Results for films with (110) faces: band gap, electron affinity and ionisation energy

This table gives the band gap, electron affinity and ionisation energy of 6 films with (110) faces as calculated with PBEsol in SIESTA 5.4.2. All calculations start from structures that were relaxed earlier with HSE06.

| crystal | crystal structure | film | band gap (eV) | electron affinity (eV) | ionisation energy (eV) |
|---|---|---|---|---|---|
| MgZnSe2(110) | I-42d | 4.1 Å | 3.1 | 3.2 | 6.275 |
| ZnCN2(110) | I-42d | 15.5 Å | 3.3 | 2.7 | 6.030 |
| HfCu2Se3(110) | C2/m | 3.7 Å | 1.1 | 4.4 | 5.545 |
| Cu2SiS3(110) | Cmc2_1 | 10.9 Å | 1.6 | 3.8 | 5.350 |
| AlWO4(110) | C2/m | 9.7 Å | 1.0 | 4.3 | 5.324 |
| Mg3BN3(110) | P4/mmm | 4.4 Å | 1.1 | 3.0 | 4.141 |

Of all crystals in the table, MgZnSe2(110) has the highest ionisation energy, at 6.275 eV, and Mg3BN3(110) the lowest, at 4.141 eV. As a rule, where the ionisation energy is higher, the band gap is larger too. The ionisation energy of MgZnSe2(110) is higher than that of ZnCN2(110), 6.275 eV compared with 6.030 eV, and still its band gap is smaller: 3.1 eV for MgZnSe2(110), 3.3 eV for ZnCN2(110).